# Crystals of space group Pm-3m: minimum optical phonon frequency and phonon-limited resistivity at 300 K

Here are 13 crystals of space group Pm-3m, each with its minimum optical phonon frequency and phonon-limited resistivity at 300 K as calculated by PBEsol. The calculations were run in the unnamed plane-wave code.

\begin{tabular}{lrr}
\hline
crystal & min. optical phonon at Γ (cm⁻¹) & resistivity from phonons at 300 K (μΩ cm) \\
\hline
MgSc3O & 200.71 & 24.1 \\
Ti3NbN4 & 197.69 & 20.1 \\
Sr3MgO & 88.81 & 40.0 \\
Y3AlO & 151.16 & 24.2 \\
La4O & 76.42 & 40.4 \\
Y3GaO & 106.86 & 24.5 \\
Sc3ZnO & 142.93 & 21.6 \\
Ba3MgO & 44.54 & 72.9 \\
Ti3TaC4 & 216.38 & 14.1 \\
Ca3MgO & 154.68 & 21.1 \\
La3YO & 91.27 & 30.0 \\
La3GaO & 80.70 & 24.4 \\
Ti3CdN & 166.07 & 53.6 \\
\hline
\end{tabular}

On the whole, the minimum optical phonon frequency and the phonon-limited resistivity at 300 K move in opposite directions: where the minimum optical phonon frequency is higher, the phonon-limited resistivity at 300 K is usually lower. One exception is Ti3CdN. Its minimum optical phonon frequency of 166.07 cm⁻¹ is higher than the 80.70 cm⁻¹ of La3GaO, but its phonon-limited resistivity at 300 K, at 53.6 μΩ cm, is higher than that of La3GaO, at 24.4 μΩ cm. The highest minimum optical phonon frequency belongs to Ti3TaC4 (216.38 cm⁻¹), while Ba3MgO has the lowest (44.54 cm⁻¹). Of the crystals in the table, 10 contain oxygen. Their mean minimum optical phonon frequency is 113.81 cm⁻¹, against 193.38 cm⁻¹ for the others.